### A table of density of states near the Fermi level and maximum shift of a host atom for point defects in crystals that contain hafnium

Each row of the table is one of 11 point defects in crystals that contain hafnium. The density of states near the Fermi level and maximum shift of a host atom are given for each. The calculations used PBE and were run in VASP.

```
crystal   crystal structure                                              defect  DOS within 0.4 eV of the Fermi level (states/eV per atom)  max. shift of a host atom (Å)
ZrHfN2               P4/mmm                    N interstitial, cell of 33 atoms                                                      0.304                           0.35
HfTa4C5                Immm                    C interstitial, cell of 31 atoms                                                      0.280                           0.32
Hf2CS                  R-3m                    H interstitial, cell of 29 atoms                                                      0.250                           0.27
CaMg4Hf               P-6m2                        Hf vacancy, cell of 35 atoms                                                      0.916                           0.21
HfTi4N5                C2/m          Ti vacancy (site 1 of 2), cell of 29 atoms                                                      0.315                           0.14
HfTi6N7                C2/m          Ti vacancy (site 2 of 3), cell of 27 atoms                                                      0.350                           0.14
ZrHf3CN3               I4mm  Hf vacancy (next to 2 C and 4 N), cell of 31 atoms                                                      0.221                           0.14
Hf3CN2               I4/mmm  Hf vacancy (next to 1 C and 5 N), cell of 29 atoms                                                      0.205                           0.13
HfZn2           cubic Laves                 Zn-on-Hf antisite, cell of 24 atoms                                                      0.710                           0.12
ZrHfTiN3               P3m1                        Ti vacancy, cell of 23 atoms                                                      0.304                           0.10
Hf5Al2C3               R-3m                        Al vacancy, cell of 29 atoms                                                      0.381                           0.05
```

Look at the maximum shift of a host atom and density of states near the Fermi level columns side by side. No clear trend appears in this set. Split the table in two. The 6 crystals that contain nitrogen have a mean density of states near the Fermi level of 0.283 states/eV per atom. The others have a mean of 0.507 states/eV per atom.